Overview of change in volume per atom and density of states near the Fermi level in tin-doped crystals that contain arsenic

For 8 tin-doped crystals that contain arsenic, the change in volume per atom and density of states near the Fermi level were calculated with PBEsol using GPAW 26.7.0, and the results are given below.

<table>
<tr><th>crystal</th><th>crystal structure</th><th>defect</th><th>change in volume (%)</th><th>DOS within 0.4 eV of the Fermi level (states/eV per atom)</th></tr>
<tr><td>Ru4AsP</td><td>P4mm</td><td>Sn-doped, cell of 24 atoms</td><td>1.7</td><td>1.004</td></tr>
<tr><td>NiSiAs</td><td>half-Heusler</td><td>Sn-doped, cell of 24 atoms</td><td>2.8</td><td>0.540</td></tr>
<tr><td>ZrTiAs2</td><td>P-6m2</td><td>Sn-doped, cell of 32 atoms</td><td>1.3</td><td>0.443</td></tr>
<tr><td>ZrCuSiAs</td><td>P4/nmm</td><td>Sn-doped, cell of 32 atoms</td><td>1.3</td><td>0.215</td></tr>
<tr><td>Y2AsBr3</td><td>P4/mmm</td><td>Sn-doped, cell of 24 atoms</td><td>2.4</td><td>0.191</td></tr>
<tr><td>Ga2SbAs</td><td>R3m</td><td>Sn-doped, cell of 28 atoms</td><td>−0.1</td><td>0.126</td></tr>
<tr><td>Ga2InSb2As</td><td>P3m1</td><td>Sn-doped, cell of 24 atoms</td><td>−0.4</td><td>0.121</td></tr>
<tr><td>InBAsP</td><td>P3m1</td><td>Sn-doped, cell of 36 atoms</td><td>0.6</td><td>0.109</td></tr>
</table>

Of all entries, Sn-doped NiSiAs has the largest change in volume per atom, 2.8 %, and Sn-doped Ga2InSb2As the smallest, −0.4 %. Crystals with a higher density of states near the Fermi level mostly have a larger change in volume per atom as well, though not without exception. The tendency does not hold for Sn-doped ZrTiAs2 and Sn-doped Y2AsBr3. With 0.443 states/eV per atom against 0.191 states/eV per atom, Sn-doped ZrTiAs2 leads in density of states near the Fermi level, while its change in volume per atom of 1.3 % is smaller than the 2.4 % of Sn-doped Y2AsBr3.